This entry collects lattice parameter b, maximum zone-centre phonon frequency without LO shift and minimum optical phonon frequency for 6 crystals of space group C2. None of the values is measured: I calculated all of them in Quantum ESPRESSO with PBE.

```
crystal	b (Å)	max. phonon at Γ, no LO shift (cm⁻¹)	min. optical phonon at Γ (cm⁻¹)
Al4N3F3	4.640	811.30	168.0
Si2GeO6	4.999	1086.06	123.8
Si2SnO6	4.953	1056.06	102.8
SiGe3O8	7.189	1026.21	60.5
ZnHg2Te3	4.880	186.03	22.4
Hg5Te3Se2	6.513	151.12	20.7
```

The maximum zone-centre phonon frequency without LO shift ranges from 151.12 cm⁻¹ for Hg5Te3Se2 to 1086.06 cm⁻¹ for Si2GeO6. On the whole, the minimum optical phonon frequency is higher where the maximum zone-centre phonon frequency without LO shift is higher. Compare Si2SnO6 and Al4N3F3. Although the maximum zone-centre phonon frequency without LO shift of Si2SnO6 (1056.06 cm⁻¹) is higher than that of Al4N3F3 (811.30 cm⁻¹), the minimum optical phonon frequency of Si2SnO6 (102.8 cm⁻¹) is lower than that of Al4N3F3 (168.0 cm⁻¹). A mean maximum zone-centre phonon frequency without LO shift of 1056.11 cm⁻¹ for the 3 crystals that contain oxygen stands against a mean of 382.82 cm⁻¹ for all others.